# Calculated density and volume per atom for crystals that contain platinum

For 16 crystals that contain platinum, the density and volume per atom were calculated with PBEsol using GPAW, and the results are given below.

| crystal | density (g/cm³) | volume per atom (Å³) |
|---|---|---|
| Cu2Pt2TeS3 (I4/mmm) | 9.48 | 16.22 |
| CoPtSi2 (P2_1) | 10.30 | 12.51 |
| CuPtSeO (R3m) | 10.45 | 14.05 |
| Sc2Pt3Si2 (Pbam) | 10.98 | 15.80 |
| Mn2PdPt (Pmmm) | 11.78 | 14.50 |
| PtSi (Pnma) | 12.40 | 14.95 |
| ScVPt2 (Amm2) | 12.81 | 15.75 |
| PtBi2 (CdI2 type) | 12.90 | 26.30 |
| FeCoPtMo (P4/nmm) | 12.96 | 13.00 |
| Ni2PdPt (Pmmm) | 13.63 | 12.76 |
| Pt3Si2 (Cmcm) | 14.31 | 14.88 |
| Fe2Co3Pt3 (P4mm) | 14.37 | 12.62 |
| PdPt3Si2 (Amm2) | 14.45 | 14.32 |
| LaPt3B (P6/mmm) | 14.85 | 16.43 |
| Al3Pt5 (Pbam) | 15.19 | 14.43 |
| Pt3Rh (Cu3Au type) | 19.45 | 14.69 |

PtBi2 has the largest volume per atom in the table, 26.30 Å³, and CoPtSi2 has the smallest, 12.51 Å³. Comparing the volume per atom with the density across the table reveals no clear pattern.

To obtain the density in g/cm³, the mean atomic mass in u is divided by the volume per atom in Å³, and the result is multiplied by 1.6605. Grouping the crystals shows that the 3 which contain cobalt reach a mean volume per atom of 12.71 Å³, against 15.78 Å³ for the others.